### Debye temperature and Young's modulus of crystals of four elements, calculated values

The following table gives Debye temperature and Young's modulus for 10 crystals of four elements. The values were obtained from PET-OMat-S calculations performed with UPET. The values of mean atomic mass derive from the composition, not from the calculations.

| crystal | structure | mean atomic mass (u) | elastic Debye temperature (K) | Young's modulus (GPa) |
|---|---|---|---|---|
| TaNbVN3 | P3 | 61.14 | 610 | 393 |
| ScAl2InN4 | Ama2 | 33.72 | 587 | 192 |
| CoNiPt6Si8 | Cm | 94.55 | 345 | 182 |
| AlIn2B2Sb5 | C222_1 | 88.70 | 248 | 71 |
| ScTi2BiO6 | R3 | 44.57 | 421 | 138 |
| SrLaFe2O5 | P4/mmm | 46.47 | 413 | 130 |
| Fe2Co3Ni2Pt | Pmmm | 75.12 | 427 | 233 |
| Zr2Hf3TiN6 | P2/m | 70.82 | 534 | 342 |
| Ba2ZnTeO6 | Fm-3m | 56.36 | 374 | 128 |
| Mg5HgTe5S | Cm | 82.68 | 183 | 34 |

- In terms of Debye temperature, TaNbVN3 (610 K) and Mg5HgTe5S (183 K) mark the two ends of the range.
- As a rule, though not without exception, the crystals with a higher Young's modulus also show a higher Debye temperature.
- The tendency does not hold for CoNiPt6Si8 and SrLaFe2O5. Although CoNiPt6Si8 has a higher Young's modulus (182 GPa, against 130 GPa for SrLaFe2O5), its Debye temperature of 345 K is lower than the 413 K of SrLaFe2O5.
- The 3 crystals that contain nitrogen have a mean Debye temperature of 577 K, compared with 344 K for the rest.